# On the band gaps of crystals that contain palladium

The following table gathers calculated band gaps for 7 crystals that contain palladium. The calculations were performed in ABINIT 10.8.3 at the revPBE level. All structures had been relaxed beforehand at the PBEsol level. Unlike the other columns, the mean atomic mass is fixed by the formula alone and was not calculated.

| crystal | structure | band gap (eV) | mean atomic mass (u) |
|---|---|---|---|
| PdIr | R-3m | 0.0 | 149.32 |
| PdSi | I-4m2 | 0.0 | 67.25 |
| PdSi | Pnma | 0.0 | 67.25 |
| Na2PdC2 | P-3m1 | 0.8 | 35.28 |
| K2PdC2 | P-3m1 | 1.4 | 41.73 |
| Rb2PdC2 | P-3m1 | 1.6 | 60.28 |
| Cs2PdC2 | P-3m1 | 1.7 | 79.25 |

As far as these crystals are concerned, the mean atomic mass and the band gap seem to vary independently. Averaged over the 4 crystals that contain carbon, the band gap is 1.4 eV, compared with 0.0 eV for the others.